# Computed estimated Vickers hardness and minimum optical phonon frequency for crystals that contain phosphorus

For 13 crystals that contain phosphorus, we calculated the estimated Vickers hardness and minimum optical phonon frequency. The calculations used MACE-MPA-0 and were carried out in MACE 0.3.16.

```
crystal             estimated Vickers hardness (GPa)  min. optical phonon at Γ (cm⁻¹)
GaIn5As5P (P3m1)                                3.36                            27.82
GaIn4As2P3 (R3m)                                3.87                            34.28
Ga4In4As5P3 (P3m1)                              4.07                            24.93
In5AsP4 (I-4m2)                                 4.07                            50.18
AlIn2AsP2 (I-4m2)                               4.60                            61.17
Al2Ga4As5P (P3m1)                               5.35                            38.45
AlInP2 (R3m)                                    5.60                            87.99
Al4As3P (P-43m)                                 5.79                           104.74
Al3BAs2P2 (Pmm2)                                6.00                            87.84
AlGa2P2N (P3m1)                                 7.27                            80.09
GaBP2 (P-4m2)                                   7.59                           149.73
GaB2P3 (Imm2)                                   8.30                           123.83
B7Sb3P4 (R3m)                                   8.90                            49.30
```

The minimum optical phonon frequency spans a range from 24.93 cm⁻¹ for Ga4In4As5P3 to 149.73 cm⁻¹ for GaBP2. Crystals with a higher estimated Vickers hardness tend to have a higher minimum optical phonon frequency as well. B7Sb3P4 and AlInP2 go against this tendency. B7Sb3P4 has the higher estimated Vickers hardness, 8.90 GPa against 5.60 GPa. Yet its minimum optical phonon frequency is lower, 49.30 cm⁻¹ against 87.99 cm⁻¹.